## Films with (001) faces: mean nearest-neighbour distance, surface energy and density of states near the Fermi level

The table lists mean nearest-neighbour distance, surface energy and density of states near the Fermi level for 9 films with (001) faces. All values were calculated at the r2SCAN level with VASP 6.6.1.

```
crystal	crystal structure	film	mean nearest-neighbour distance (Å)	surface energy (J/m²)	DOS within 0.2 eV of the Fermi level (states/eV per atom)
TaNi3(001)	Pmmn	9.0 Å	2.469	2.8	0.58
IrW(001)	Pmma	19.2 Å	2.715	2.6	0.70
PaC2(001)	I4/mmm	6.1 Å	1.656	1.7	1.29
HfN(001)	rock salt	6.7 Å	2.192	1.6	0.29
Zr(001)	fcc	4.5 Å	3.021	1.3	1.35
NiAs2(001)	Pnnm	3.6 Å	2.269	1.0	0.60
Ti2NbWO8(001)	Immm	6.8 Å	1.911	0.9	0.93
Sr2CuO4(001)	I4/mmm	6.1 Å	2.113	0.6	0.45
YSb(001)	rock salt	15.3 Å	3.066	0.6	0.08
```

The largest mean nearest-neighbour distance in the table belongs to YSb(001), at 3.066 Å. The smallest belongs to PaC2(001), at 1.656 Å. The table shows no clear link between density of states near the Fermi level and mean nearest-neighbour distance.